Crystals of space group F-43m and their band gap, effective electron mass and effective hole mass

The table lists 8 crystals of space group F-43m together with their band gap, effective electron mass and effective hole mass, as calculated with PBE in SIESTA 5.4.2. For the geometry, we relied on structures relaxed earlier with PBEsol. We did not calculate the mean atomic mass. It is simply worked out from the formula.

```json
[
  {"crystal": "MgAl4CdO8", "band gap (eV)": 3.66, "electron mass (mₑ)": 0.344, "mean atomic mass (u)": 26.62, "hole mass (mₑ)": 1.054},
  {"crystal": "MgSc4ZnO8", "band gap (eV)": 3.69, "electron mass (mₑ)": 0.581, "mean atomic mass (u)": 28.39, "hole mass (mₑ)": 1.091},
  {"crystal": "MgZnGa4O8", "band gap (eV)": 2.94, "electron mass (mₑ)": 0.259, "mean atomic mass (u)": 35.47, "hole mass (mₑ)": 2.352},
  {"crystal": "AlInP2", "band gap (eV)": 1.29, "electron mass (mₑ)": 0.288, "mean atomic mass (u)": 50.94, "hole mass (mₑ)": 0.275},
  {"crystal": "LiLu4AlS8", "band gap (eV)": 1.04, "electron mass (mₑ)": 0.378, "mean atomic mass (u)": 70.73, "hole mass (mₑ)": 0.544},
  {"crystal": "AlInAs2", "band gap (eV)": 0.81, "electron mass (mₑ)": 0.060, "mean atomic mass (u)": 72.91, "hole mass (mₑ)": 0.145},
  {"crystal": "InAlSb2", "band gap (eV)": 0.67, "electron mass (mₑ)": 0.051, "mean atomic mass (u)": 96.33, "hole mass (mₑ)": 0.111},
  {"crystal": "LiLu4AlSe8", "band gap (eV)": 0.60, "electron mass (mₑ)": 0.260, "mean atomic mass (u)": 97.54, "hole mass (mₑ)": 0.383}
]
```

The band gap is largest for MgSc4ZnO8 and smallest for LiLu4AlSe8, with values of 3.69 eV and 0.60 eV. As a rough rule here, the larger the band gap, the lower the mean atomic mass.

The trend does not hold for MgSc4ZnO8 compared with MgAl4CdO8. With 3.69 eV against 3.66 eV, MgSc4ZnO8 has the larger band gap, but its mean atomic mass of 28.39 u is higher than that of MgAl4CdO8, which is 26.62 u. Averaged over the 3 crystals that contain oxygen, the band gap is 3.43 eV. The other crystals average 0.88 eV. Band gaps calculated with PBE are usually smaller than measured ones.